Record of maximum gap near the Fermi level, defect formation energy and maximum shift of a host atom for point defects in crystals that contain gold

The table below lists the maximum gap near the Fermi level, defect formation energy and maximum shift of a host atom of 6 point defects in crystals that contain gold, all calculated with PBEsol in the unnamed plane-wave code.

\begin{tabular}{lrrrrr}
\hline
crystal & crystal structure & defect & max. gap near the Fermi level (eV) & defect formation energy (eV) & max. shift of a host atom (Å) \\
\hline
RbAuIBr2 & P-1 & Br vacancy (4-fold site), cell of 29 atoms & 1.034 & 1.3 & 3.39 \\
SrAu2O4 & I4\_1/a & O interstitial, cell of 29 atoms & 1.647 & 1.4 & 0.70 \\
KAuS & Cmcm & Au interstitial, cell of 25 atoms & 1.321 & 2.4 & 0.59 \\
Cs4Au6S5 & P31m & Cs vacancy (13-fold site), cell of 29 atoms & 2.239 & 3.3 & 0.46 \\
SrCaAu4O8 & I-4 & O vacancy (site 2 of 2), cell of 27 atoms & 1.148 & 2.1 & 0.38 \\
AgAuO & Cmme & Ag-on-Au antisite, cell of 24 atoms & 0.369 & -0.1 & 0.04 \\
\hline
\end{tabular}

The defect formation energy ranged from -0.1 eV for the Ag-on-Au antisite in AgAuO up to 3.3 eV for the Cs vacancy in Cs4Au6S5. In most cases, a crystal with a higher defect formation energy also showed a larger maximum gap near the Fermi level. One case ran the other way: the Au interstitial in KAuS, with the higher defect formation energy (2.4 eV against 1.4 eV for the O interstitial in SrAu2O4), had a maximum gap near the Fermi level of 1.321 eV, smaller than the 1.647 eV of the O interstitial in SrAu2O4. Averaged over the 3 crystals that contain oxygen, the defect formation energy was 1.1 eV, against 2.3 eV for the rest. All defects were treated as neutral, and the energies refer to atoms exchanged with the pure elements.